Debye temperature, lattice parameter a and elastic constant C44 of crystals of space group I4/mcm

For 17 crystals of space group I4/mcm, the table gives the Debye temperature, lattice parameter a and elastic constant C44 as calculated with MACE-MPA-0 in MACE 0.3.16.

| crystal | elastic Debye temperature (K) | a (Å) | C44 (GPa) |
|---|---|---|---|
| Ba4NaBi3O | 155 | 8.825 | 17.86 |
| InTlTe2 | 123 | 8.732 | 10.10 |
| CsInS2 | 173 | 8.525 | 7.14 |
| RbInS2 | 189 | 8.183 | 8.49 |
| KInS2 | 224 | 7.936 | 9.18 |
| Th2InH4 | 328 | 7.727 | 54.80 |
| Th2AlH4 | 364 | 7.591 | 59.40 |
| Th2GaH4 | 339 | 7.538 | 52.91 |
| Ba3GaO5 | 241 | 7.419 | 17.41 |
| Ba3AlO5 | 228 | 7.398 | 8.90 |
| Th2Cu | 157 | 7.330 | 27.59 |
| Th2Pd | 165 | 7.325 | 30.78 |
| Ca3TiO5 | 473 | 6.610 | 28.55 |
| Nb2Ni | 318 | 6.223 | 56.98 |
| CuIr2 | 241 | 6.087 | 107.22 |
| NiMo2 | 265 | 5.939 | 82.15 |
| SrSbNO2 | 510 | 5.771 | 92.14 |

The elastic constant C44 ranges from 7.14 GPa for CsInS2 to 107.22 GPa for CuIr2. A larger lattice parameter a generally goes with a lower elastic constant C44.

Compare Th2AlH4 with Ca3TiO5: the lattice parameter a is 7.591 Å and 6.610 Å, so Th2AlH4 has the larger lattice parameter a. The elastic constant C44 of Th2AlH4 (59.40 GPa) is nevertheless higher than that of Ca3TiO5 (28.55 GPa). Series with one element going down a group: KInS2 9.18 GPa, RbInS2 8.49 GPa, CsInS2 7.14 GPa. The elastic constant C44 falls throughout. The 3 crystals that contain sulfur have a mean elastic constant C44 of 8.27 GPa. The others have a mean of 46.20 GPa.